Calculated values (GLLB-SC, GPAW) of the band gap and effective electron mass for 10 crystals that contain titanium follow. The crystal structures were relaxed beforehand with PBE. No calculation lies behind the mean atomic mass. The formula fixes it.

```
crystal	structure	band gap (eV)	electron mass (mₑ)	mean atomic mass (u)
Ba3TiO5	I4/mcm	5.40	1.34	59.98
ZrTiO4	P4/nbm	5.20	4.04	33.85
Ba2ZrTiO6	Amm2	5.13	0.99	50.97
TiO2	Pbcn	4.66	2.11	26.62
Ba2HfTiO6	Fm-3m	4.62	0.89	59.70
TiSi3O8	Immm	3.97	1.84	21.68
SrTiO3	I4/mcm	3.90	0.80	36.70
Ti3Bi4O12	C2/m	3.84	0.83	61.66
BaSrTi2O6	P4/mmm	3.74	0.79	41.67
ZrTiS4	P4/nbm	1.06	0.76	44.56
```

The largest effective electron mass in the table belongs to ZrTiO4 (4.04 mₑ), the smallest to ZrTiS4 (0.76 mₑ). The tendency is clear but not strict: a larger band gap usually means a larger effective electron mass. Ba3TiO5 goes against this: its band gap is larger than that of TiO2 (5.40 eV against 4.66 eV), yet its effective electron mass is smaller (1.34 mₑ against 2.11 mₑ). The band gap hardly separates ZrTiO4 (5.20 eV) from Ba2ZrTiO6 (5.13 eV). Their effective electron mass does: 4.04 mₑ against 0.99 mₑ.